# Table of minimum direct gaps for crystals that contain aluminium

With LDA in Elk, the minimum direct gaps were calculated for 15 crystals that contain aluminium, and the table collects the results. All structures used here had previously been relaxed with PBEsol. Unlike the other columns, the mean atomic mass is fixed by the formula alone.

| crystal | structure | mean atomic mass (u) | minimum direct gap (eV) |
|---|---|---|---|
| Al2SbP | P3m1 | 51.7 | 0.19 |
| Al2SbAs | P3m1 | 62.7 | 0.20 |
| AlGaSbP | Pmm2 | 62.4 | 0.30 |
| Al2GaSb3 | P3m1 | 81.5 | 0.37 |
| GaAlAs2 | R3m | 61.6 | 0.67 |
| Al3Sb2As | I-4m2 | 66.6 | 0.84 |
| Al2GaAs3 | P3m1 | 58.1 | 0.90 |
| Al4Sb3As | I-42m | 68.5 | 0.97 |
| InAlN2 | P3m1 | 42.5 | 0.99 |
| AlGa2As2P | Imm2 | 57.9 | 0.99 |
| Al3As2P | Imm2 | 43.6 | 1.49 |
| Al2GaP3 | I-4m2 | 36.1 | 1.70 |
| Al2GaP3 | P3m1 | 36.1 | 1.92 |
| Ba2TaAlO6 | Fm-3m | 57.9 | 3.59 |
| LiAlO2 | R-3m | 16.5 | 6.53 |

Crystals with a higher mean atomic mass tend to have a smaller minimum direct gap. A counterexample is Al4Sb3As, whose mean atomic mass of 68.5 u is higher than the 51.7 u of Al2SbP, while its minimum direct gap, 0.97 eV, is larger than the 0.19 eV found for Al2SbP. Also contrary to the tendency, Ba2TaAlO6 has a higher mean atomic mass than InAlN2, 57.9 u compared with 42.5 u, while its minimum direct gap, at 3.59 eV, is larger than the 0.99 eV found for InAlN2. The mean atomic mass hardly separates Al2GaAs3 from Ba2TaAlO6, at 58.1 u and 57.9 u, while the minimum direct gap does, at 0.90 eV and 3.59 eV. In the series Al2GaP3 (P3m1) 1.92 eV, Al2GaAs3 0.90 eV, Al2GaSb3 0.37 eV, one element descends its group and the minimum direct gap declines steadily. Of the crystals listed, LiAlO2 has the largest minimum direct gap, at 6.53 eV, and Al2SbP the smallest minimum direct gap, at 0.19 eV.